Mean nearest-neighbour distance, formation energy and density of crystals that contain molybdenum

The workflow computed mean nearest-neighbour distance, formation energy and density for 7 crystals that contain molybdenum. It used PET-OMat-S as the method and UPET as the program. The results are collected in the following table. The chemical formula alone gives the mean atomic mass. It is listed for reference, not as a calculated result.

```
crystal	structure	mean nearest-neighbour distance (Å)	formation energy (eV/atom)	density (g/cm³)	mean atomic mass (u)
IrMo2	fluorite	2.608	0.5721	11.7	128.0
Co5RhMo2	Amm2	2.513	-0.0802	10.2	73.7
Co5Mo3	R32	2.374	0.1280	9.7	72.8
MnMoN	P2/c	2.003	-0.2374	8.2	55.0
Nb2Cr3Mo	R-3m	2.640	0.0045	8.2	73.0
WMoSi4	P4/mmm	2.606	-0.4102	8.0	65.4
Zr2HfMoB8	Pmmm	2.031	-0.8312	7.7	45.3
```

The formation energy ranges from -0.8312 eV/atom for Zr2HfMoB8 to 0.5721 eV/atom for IrMo2. Crystals with a higher formation energy mostly have a higher density as well. Co5Mo3 and Co5RhMo2 are an example of an exception. Although the formation energy of Co5Mo3 is higher, at 0.1280 eV/atom against -0.0802 eV/atom, its density is lower, at 9.7 g/cm³ against 10.2 g/cm³.